## Crystals of space group P-6m2 and their calculated shear modulus, volume per atom and longitudinal speed of sound

Listed here are 14 crystals of space group P-6m2 together with their shear modulus, volume per atom and longitudinal speed of sound, which were computed with HSE06 using the unnamed plane-wave code.

\begin{tabular}{lrrr}
\hline
crystal & shear modulus (GPa) & volume per atom (Å³) & longitudinal speed of sound (km/s) \\
\hline
LaAlGa & 56 & 24.646 & 5.20 \\
Ta3WN4 & 238 & 10.498 & 6.73 \\
Ta3MoN4 & 235 & 10.474 & 7.07 \\
TaRuGe & 101 & 15.126 & 5.42 \\
RuMoGe & 102 & 14.261 & 6.20 \\
Sr2NiCuAs2 & 37 & 22.046 & 4.54 \\
V3MoN4 & 295 & 8.683 & 10.35 \\
VRuGe & 73 & 13.724 & 6.05 \\
BaSrO2 & 37 & 18.601 & 4.77 \\
Ti3MoN4 & 200 & 9.580 & 9.56 \\
NbRuGe & 99 & 15.132 & 6.14 \\
Sr2NiCuSb2 & 29 & 25.852 & 4.01 \\
CrMoP2 & 171 & 13.001 & 8.26 \\
Sr2NiCuP2 & 43 & 20.334 & 5.20 \\
\hline
\end{tabular}

There is a general tendency for the longitudinal speed of sound to be higher in crystals whose shear modulus is higher. Ta3WN4 and Ti3MoN4 go against this: Ta3WN4 has the higher shear modulus of the two (238 GPa against 200 GPa), yet its longitudinal speed of sound is lower (6.73 km/s against 9.56 km/s).

At one end of the range stands V3MoN4, whose longitudinal speed of sound of 10.35 km/s is the highest in the table, and at the other end Sr2NiCuSb2, with 4.01 km/s. The 5 crystals that contain molybdenum have a mean longitudinal speed of sound of 8.29 km/s, while the remaining ones average 5.34 km/s. These results say nothing about whether each of the crystals can be made, and several exist only on paper.